For 9 crystals of space group C222, the volume per atom and transverse speed of sound were calculated in MACE with MACE-MPA-0+D3(BJ), and the table collects the results. The mean atomic mass was derived from the formula rather than computed.

| crystal | volume per atom (Å³) | mean atomic mass (u) | transverse speed of sound (km/s) |
|---|---|---|---|
| AlGa5Sb6 | 28.73 | 92 | 2.20 |
| AlGa3In2As6 | 24.76 | 76 | 2.28 |
| W2MoSi6 | 13.10 | 70 | 4.76 |
| Al2Ga3InAs6 | 23.76 | 69 | 2.53 |
| AlGa5As6 | 22.84 | 69 | 2.70 |
| Al2InAs3 | 24.49 | 66 | 2.53 |
| Zn3SeS2 | 18.66 | 57 | 2.60 |
| Zr2HfSnO8 | 14.41 | 51 | 2.34 |
| Zr2HfSiO8 | 12.89 | 43 | 2.95 |

Crystals with a higher transverse speed of sound mostly had a smaller volume per atom. One exception was AlGa5As6: its transverse speed of sound was higher than that of Zr2HfSnO8 (2.70 km/s against 2.34 km/s), yet its volume per atom was larger (22.84 Å³ against 14.41 Å³). For the crystals that contain aluminium, 5 in all, the mean transverse speed of sound came to 2.45 km/s. The others averaged 3.16 km/s. For transverse speed of sound, the extremes were W2MoSi6 at 4.76 km/s and AlGa5Sb6 at 2.20 km/s.